**Computed maximum atomic spin moment and formation energy: crystals of space group P2/m**

We calculated the maximum atomic spin moment and formation energy for 10 crystals of space group P2/m and collected the results in the table below. The method was PBEsol, and the program was VASP. The mean atomic mass in the table was not a result of the calculations. It followed directly from the chemical formula.

```
crystal      mean atomic mass (u)  max. spin moment of an atom (μB)  formation energy (eV/atom)
Co3Cu5                       61.8                              1.60                        0.14
Ni5Pd3                       76.6                              0.77                        0.05
Fe5Co2Ni3                    57.3                              2.51                        0.00
Co2Cu                        60.5                              1.63                        0.14
CsEuGa4H4                    56.8                              6.50                       -0.28
Co3Ni5                       58.8                              1.67                        0.00
HfNb2VO8                     45.3                              1.87                       -2.86
Ni2Pt                       104.2                              0.74                       -0.05
Fe5CoNi4                     57.3                              2.50                       -0.03
TiNb5Co8Ag2                  75.0                              0.96                       -0.08
```

When we sorted the crystals by mean atomic mass, the maximum atomic spin moment mostly went the other way: where the mean atomic mass was higher, the maximum atomic spin moment was usually smaller. Not all crystals followed this. Compared with HfNb2VO8, Fe5Co2Ni3 had a higher mean atomic mass, 57.3 u against 45.3 u, and still a larger maximum atomic spin moment, 2.51 μB against 1.87 μB.

Looking down the maximum atomic spin moment column, we found the largest value for CsEuGa4H4 (6.50 μB) and the smallest for Ni2Pt (0.74 μB). Two crystals with nearly equal mean atomic mass were Fe5Co2Ni3 and CsEuGa4H4 (57.3 u and 56.8 u). Even so, the maximum atomic spin moment of Fe5Co2Ni3 was 2.51 μB and that of CsEuGa4H4 was 6.50 μB.